The following table gives the electron affinity and band gap for 10 films that contain oxygen. Every entry is the result of an LDA calculation performed with SIESTA. The crystal structures used here had previously been relaxed with PBE.

```
crystal,crystal structure,film,electron affinity (eV),band gap (eV)
ZrSO(001),P2_13,11.5 Å,3.2,1.8
Cs3ClO(010),Pnma,9.0 Å,0.6,1.5
HfO2(100),P4_2/nmc,10.8 Å,2.5,3.7
Al4SiO8(001),C2/m,22.3 Å,4.4,2.5
AlGaO3(10-11),R-3,4.1 Å,4.1,2.4
In2O3(100),C2/m,12.9 Å,6.0,0.7
TiWO5(100),Pmn2_1,3.8 Å,4.6,2.6
LiNbO3(11-20),R3c,7.8 Å,4.4,2.9
SiO2(0001),P3_221,5.5 Å,5.1,3.5
MgZnO2(11-20),R-3m,9.1 Å,3.9,1.1
```

Of the crystals in the table, HfO2(100) has the largest band gap, 3.7 eV, and In2O3(100) the smallest, 0.7 eV. Between band gap and electron affinity the table shows no evident connection.